### Films that contain indium: calculated electron affinity, minimum direct gap and ionisation energy

Calculations with LDA in SIESTA 5.4.2 supply the electron affinity, minimum direct gap and ionisation energy of 12 films that contain indium, and the table collects the results. Before these calculations, the crystal structures had been relaxed with a different method, namely PBE.

| crystal | crystal structure | film | electron affinity (eV) | minimum direct gap (eV) | ionisation energy (eV) |
|---|---|---|---|---|---|
| Y2ScInN4(100) | I4/mmm | 4.8 Å | 2.958 | 0.454 | 3.41 |
| AlGaInSb3(11-20) | P3m1 | 9.0 Å | 3.997 | 0.914 | 4.77 |
| GaInBAs3(11-20) | P3m1 | 7.9 Å | 4.275 | 0.987 | 4.99 |
| GaIn2N3(100) | Cmc2_1 | 5.2 Å | 4.911 | 0.179 | 5.09 |
| Al2InSb3(11-20) | P3m1 | 4.5 Å | 3.738 | 1.419 | 5.11 |
| GaInAs2(11-20) | R3m | 8.4 Å | 4.202 | 0.922 | 5.12 |
| AlGa2In2As5(11-20) | R3m | 6.3 Å | 4.784 | 0.649 | 5.23 |
| In4AsP2N(11-20) | R3m | 8.2 Å | 4.526 | 0.755 | 5.27 |
| Al2InN3(11-20) | P3m1 | 8.1 Å | 4.300 | 1.071 | 5.37 |
| In5AsP4(11-20) | R3m | 4.2 Å | 3.711 | 1.904 | 5.50 |
| Al2InP2N(11-20) | P3m1 | 3.7 Å | 3.817 | 2.115 | 5.83 |
| InGaZnO4(11-20) | R3m | 6.7 Å | 5.167 | 1.584 | 6.69 |

If we order the crystals by minimum direct gap, we see that those with a larger minimum direct gap mostly also have a higher ionisation energy, though not in every case. Compare GaInBAs3(11-20) with AlGa2In2As5(11-20): GaInBAs3(11-20) has the larger minimum direct gap, 0.987 eV against 0.649 eV, while its ionisation energy of 4.99 eV is lower than the 5.23 eV of AlGa2In2As5(11-20). Grouping the table in two, the 3 crystals that contain phosphorus reach a mean minimum direct gap of 1.591 eV, and the other crystals one of 0.909 eV.